# Computed Poisson's ratio, transverse speed of sound, bulk modulus and maximum zone-centre phonon frequency without LO shift for a set of crystals of space group Amm2

Using UPET, we computed the Poisson's ratio, transverse speed of sound, bulk modulus and maximum zone-centre phonon frequency without LO shift of 7 crystals of space group Amm2 at the PET-OMat-S level. The results are listed in the table.

```
crystal    Poisson's ratio  transverse speed of sound (km/s)  bulk modulus (GPa)  max. phonon at Γ, no LO shift (cm⁻¹)
CoNiB2              0.3081                             4.078               274.9                                723.03
TaNb2WP4            0.2318                             3.792               196.6                                410.78
Pd2Pt4Ge3           0.4094                             1.520               169.8                                238.91
TiMoSi3Ge           0.2201                             4.301               156.6                                340.18
Ti3VSi8             0.2247                             4.706               135.6                                455.11
NiCu5Sn2            0.3358                             2.157               113.6                                222.68
Ca2ZnPt             0.2980                             1.901                44.2                                202.03
```

For the majority of entries, a crystal whose maximum zone-centre phonon frequency without LO shift is higher than that of another also has a higher bulk modulus. This trend is not without exceptions. Ti3VSi8 has a higher maximum zone-centre phonon frequency without LO shift than Pd2Pt4Ge3 (455.11 cm⁻¹ against 238.91 cm⁻¹), yet its bulk modulus is lower (135.6 GPa against 169.8 GPa).